For 11 point defects in crystals that contain nitrogen I computed the maximum atomic spin moment and gap between filled and empty levels with HSEsol in VASP 6.6.1. The table gives the results. The calculations start from structures previously relaxed with PBEsol.

| crystal | crystal structure | defect | max. spin moment of an atom (μB) | gap between filled and empty levels (eV) |
|---|---|---|---|---|
| Si3N4 | I-43d | Si vacancy, cell of 27 atoms | 0.52 | 1.3 |
| Si2GeN4 | Cc | Sb-doped, cell of 28 atoms | 0.20 | 0.8 |
| LiH2N | I-4 | 25% C | 0.41 | 2.8 |
| Ba3BiN | P6_3/mmc | 16.7% Al | 0.16 | 0.3 |
| Sc2AlGaN4 | P3m1 | N interstitial, cell of 33 atoms | 0.32 | 1.3 |
| TaNO | P2_1/c | C-doped, cell of 24 atoms | 0.28 | 0.9 |
| La3Al3N2O6 | Cm | Al vacancy (4-fold site), cell of 27 atoms | 0.90 | 0.2 |
| Ge3N4 | P6_3/m | Ge vacancy, cell of 27 atoms | 0.80 | 0.0 |
| BN | – | Ge-doped, sheet, cell of 32 atoms | 0.37 | 1.8 |
| ScAl2N3 | P3m1 | Sc vacancy, cell of 23 atoms | 0.55 | 0.9 |
| GaAl3N4 | Pm-3m | N interstitial, cell of 33 atoms | 0.24 | 0.0 |

Of all entries, the Al vacancy in La3Al3N2O6 shows the largest maximum atomic spin moment, at 0.90 μB, while the smallest maximum atomic spin moment belongs to Ba3BiN with 16.7% Al, at 0.16 μB. The maximum atomic spin moment and the gap between filled and empty levels do not appear to be related in any clear way here.